### Calculated band gaps for crystals that contain zirconium

The table lists band gaps for 9 crystals that contain zirconium, calculated with PBE0@PBE in GPAW. The geometries of the crystals come from an earlier relaxation with PBE. The mean atomic mass depends only on the formula of a crystal and is therefore not part of the calculated results.

```
crystal    structure  mean atomic mass (u)  band gap (eV)
La2ZrS2N2      P-6m2                    66          2.080
ZrHfSe4       I4_1/a                    98          2.263
Zr2HfGeS8      P-42m                    58          2.505
LiYZr2O6        Amm2                    37          5.742
SrZrO3          P4mm                    45          5.952
ZrHfO4        P4/mmm                    56          6.007
SrCaZr2O6      I-42m                    41          6.359
ZrSiO4      I4_1/amd                    31          7.488
ZrHfSi2O8      I-4m2                    38          7.576
```

In band gap, the table spans from La2ZrS2N2, at 2.080 eV, up to ZrHfSi2O8, at 7.576 eV. As a rule, though not without exceptions, the mean atomic mass is lower for crystals whose band gap is larger. The comparison of ZrHfO4 with LiYZr2O6 runs against the tendency: the band gap of ZrHfO4 is larger (6.007 eV against 5.742 eV), whereas its mean atomic mass is higher (56 u against 37 u). Separating the table into crystals that contain oxygen and those that do not gives mean band gaps of 6.521 eV for the 6 in the first group and 2.283 eV for the rest.